# Computed ionisation energy, electron affinity, minimum direct gap and surface energy for selected films that contain hafnium

For this exercise, the ionisation energy, electron affinity, minimum direct gap and surface energy of 7 films that contain hafnium were calculated with r2SCAN, using GPAW 26.7.0, and collected in the table below.

```
crystal         crystal structure    film  ionisation energy (eV)  electron affinity (eV)  minimum direct gap (eV)  surface energy (J/m²)
HfSnO4(100)                  Cmmm  13.4 Å                    7.77                    5.72                      2.2                   1.17
ZrHfTi2O8(010)               Imm2  10.1 Å                    7.42                    5.25                      2.2                   1.02
HfTiO4(100)                 I-4m2   5.8 Å                    6.91                    3.92                      3.2                   0.95
HfTiS4(010)                  Cmmm   8.4 Å                    6.56                    5.89                      0.7                   0.21
HfSnS4(110)                  Imma   5.2 Å                    6.25                    4.69                      1.6                   0.43
MgHf2O5(001)                 Cmcm  15.5 Å                    5.65                    1.42                      4.4                   1.92
HfSi2C3(110)               Cmc2_1   9.9 Å                    3.73                    2.74                      1.0                   2.28
```

The table showed a tendency for the ionisation energy to be higher in crystals whose electron affinity was larger. This did not hold for HfTiS4(010) and ZrHfTi2O8(010). Although the electron affinity was larger for HfTiS4(010) (5.89 eV) than for ZrHfTi2O8(010) (5.25 eV), the ionisation energy of HfTiS4(010) (6.56 eV) was lower than that of ZrHfTi2O8(010) (7.42 eV). The electron affinity was largest for HfTiS4(010) and smallest for MgHf2O5(001), with values of 5.89 eV and 1.42 eV.